### Computed band gaps of crystals that contain sulfur

This table holds calculated band gaps for 11 crystals that contain sulfur. The calculations used SCAN and were run in GPAW. I took the structures from an earlier relaxation with rev-vdW-DF2. I did not calculate the mean atomic mass. It comes directly from the chemical formula.

```
crystal            mean atomic mass (u)  band gap (eV)
WS2 (R3m)                         82.65          1.156
WMoTeS3 (P3m1)                    83.93          0.549
ZrMoS4 (P-6m2)                    52.57          0.000
MoS2 (P6_3/mmc)                   53.36          0.980
Ge2SeS (Pmc2_1)                   64.07          1.043
Ge2SeS (P2_1/m)                   64.07          1.059
TaMoSe2S2 (P-6m2)                 83.16          0.000
CdSnS2 (P4mm)                     73.81          0.000
GeS (zinc blende)                 52.34          0.000
MgPbS2 (R3m)                      73.91          1.416
PtTeS (P-6m2)                    118.25          0.000
```

Although WS2 and TaMoSe2S2 match closely in mean atomic mass (82.65 u against 83.16 u), their band gap is clearly different (1.156 eV against 0.000 eV). Knowing the mean atomic mass of a crystal in this set says little about its band gap.